The table lists the band gap and effective hole mass of 10 crystals of three elements, calculated with PBE in GPAW. The crystal structures were relaxed beforehand with rVV10.

```
crystal	structure	band gap (eV)	hole mass (mₑ)
WMoO6	Pmc2_1	1.3	1.820
W2SeS3	P3m1	0.9	0.747
ZnPbTe2	P6_3mc	0.6	0.863
Mo2SeS3	P3m1	0.7	0.849
WMoO6	Pmn2_1	1.1	1.824
ZnPbS2	P6_3mc	0.9	0.672
BeSnS2	P-6m2	1.2	1.750
GaSBr	Pmmn	1.4	0.709
ZnPbSe2	P6_3mc	0.7	0.759
Pb4SO3	Pm	1.4	1.403
```

- Range of the effective hole mass: from 0.672 mₑ for ZnPbS2 to 1.824 mₑ for WMoO6 (Pmn2_1).
- Across these crystals, the band gap does not follow the effective hole mass in any clear way.
- Down the group, in the series ZnPbS2 0.672 mₑ, ZnPbSe2 0.759 mₑ, ZnPbTe2 0.863 mₑ, the effective hole mass increases step by step.
- Mean effective hole mass: 1.682 mₑ for the 3 crystals that contain oxygen, 0.907 mₑ for the rest.

As usual for PBE, the calculated band gaps are likely smaller than measured ones.